### Calculated volume per atom, formation energy and density for crystals that contain carbon

Here are 12 crystals that contain carbon. For each I give the volume per atom, formation energy and density as I calculated them at the PBEsol level with GPAW 26.7.0.

```json
[
  {"crystal": "Ti2CN (Cmmm)", "volume per atom (Å³)": 9.62, "formation energy (eV/atom)": -1.4425, "density (g/cm³)": 5.255},
  {"crystal": "Ti2CN (Pmm2)", "volume per atom (Å³)": 9.62, "formation energy (eV/atom)": -1.4378, "density (g/cm³)": 5.252},
  {"crystal": "TaNb2V3C6 (P-6)", "volume per atom (Å³)": 11.04, "formation energy (eV/atom)": 0.0008, "density (g/cm³)": 7.413},
  {"crystal": "HfTa2C3 (Cmcm)", "volume per atom (Å³)": 11.35, "formation energy (eV/atom)": -0.7927, "density (g/cm³)": 14.050},
  {"crystal": "HfNbC2 (P4/mmm)", "volume per atom (Å³)": 11.59, "formation energy (eV/atom)": -0.8192, "density (g/cm³)": 10.585},
  {"crystal": "Nb3Al3C4 (P3m1)", "volume per atom (Å³)": 12.37, "formation energy (eV/atom)": 0.0876, "density (g/cm³)": 5.472},
  {"crystal": "HfSiC2 (P-4m2)", "volume per atom (Å³)": 13.02, "formation energy (eV/atom)": 0.0506, "density (g/cm³)": 7.351},
  {"crystal": "Ta3C2 (P6_3/mmc)", "volume per atom (Å³)": 13.08, "formation energy (eV/atom)": -0.3846, "density (g/cm³)": 14.393},
  {"crystal": "Si4Ge2Sn3C5 (Cm)", "volume per atom (Å³)": 15.08, "formation energy (eV/atom)": 0.3784, "density (g/cm³)": 5.301},
  {"crystal": "Ge5Sn2C5 (Pm)", "volume per atom (Å³)": 15.66, "formation energy (eV/atom)": 0.6794, "density (g/cm³)": 5.839},
  {"crystal": "Hf2TlC (P6_3/mmc)", "volume per atom (Å³)": 17.41, "formation energy (eV/atom)": -0.7161, "density (g/cm³)": 13.672},
  {"crystal": "Cs2GeCS (P-6m2)", "volume per atom (Å³)": 26.35, "formation energy (eV/atom)": 0.3117, "density (g/cm³)": 4.821}
]
```

Among the 3 crystals that contain germanium, the mean volume per atom is 19.03 Å³, compared with 12.12 Å³ for the remaining ones. Where the volume per atom is larger, the formation energy is mostly higher as well. One case that goes against this is Hf2TlC and Nb3Al3C4: Hf2TlC has the larger volume per atom of the two (17.41 Å³ against 12.37 Å³), yet its formation energy of −0.7161 eV/atom is lower than the 0.0876 eV/atom of Nb3Al3C4.